**Computed mean nearest-neighbour distance, density and formation energy for crystals of space group I4/m that contain copper**

For 9 crystals of space group I4/m that contain copper I ran PET-OMat-S calculations in UPET 0.3.1 to get the mean nearest-neighbour distance, density and formation energy. The values are in the table. I took the mean atomic mass from the formula, not from the calculations.

```
crystal     mean nearest-neighbour distance (Å)  density (g/cm³)  mean atomic mass (u)  formation energy (eV/atom)
Ba2CuWSe6                                  2.68             6.22                   100                      -0.845
Ba2CuTeSe6                                 2.73             5.32                    94                      -0.817
Ba2CuMoSe6                                 2.68             5.65                    91                      -0.871
Cu4W                                       2.54            11.42                    88                       0.388
Cu4Pd                                      2.56             9.52                    72                      -0.076
Cu4Mo                                      2.56             9.10                    70                       0.313
ZnCu4                                      2.57             8.68                    64                      -0.053
CoCu4                                      2.53             8.95                    63                       0.130
AlCu4                                      2.58             7.63                    56                      -0.152
```

Where the density is higher, the mean nearest-neighbour distance is usually smaller. The rule is not strict. Compare Cu4Pd and CoCu4. The density of Cu4Pd is higher (9.52 g/cm³ against 8.95 g/cm³), and still its mean nearest-neighbour distance is larger (2.56 Å against 2.53 Å). Ba2CuTeSe6 has the largest mean nearest-neighbour distance in the table (2.73 Å), and CoCu4 has the smallest mean nearest-neighbour distance (2.53 Å).